The table lists Fermi velocity and degree of spin polarisation near the Fermi level for 11 crystals that contain nitrogen, all calculated at the LDA level with FLEUR. Structures used here were first relaxed at the PBEsol level.

\begin{tabular}{lrrr}
\hline
crystal & structure & mean Fermi velocity (×10⁵ m/s) & degree of spin polarisation (\%) \\
\hline
TaCrN2 & P4/mmm & 6.36 & 7 \\
NbCrN2 & P4/mmm & 5.82 & 4 \\
CrN & rock salt & 3.16 & 23 \\
ZrCrCN & P4/mmm & 3.16 & 42 \\
HfCrCN & P4/mmm & 3.09 & 45 \\
HfCrCN & R3m & 2.41 & 50 \\
AlRuN2 & P-4m2 & 2.36 & 46 \\
VAlN2 & P-4m2 & 2.07 & 38 \\
TiCrCN & R3m & 2.06 & 36 \\
PrN & rock salt & 0.64 & 92 \\
DyYN2 & P4/mmm & 0.36 & 99 \\
\hline
\end{tabular}

Of all entries, DyYN2 has the highest degree of spin polarisation near the Fermi level (99 %) and NbCrN2 the lowest (4 %). A higher degree of spin polarisation near the Fermi level tends to come with a lower Fermi velocity in this set. Compare HfCrCN (P4/mmm) with TiCrCN. The degree of spin polarisation near the Fermi level of HfCrCN (P4/mmm) is 45 %, that of TiCrCN 36 %, and yet the Fermi velocity of HfCrCN (P4/mmm) (3.09 ×10⁵ m/s) is higher than that of TiCrCN (2.06 ×10⁵ m/s). These calculations say nothing about whether every crystal here can be made. Several may exist only on paper.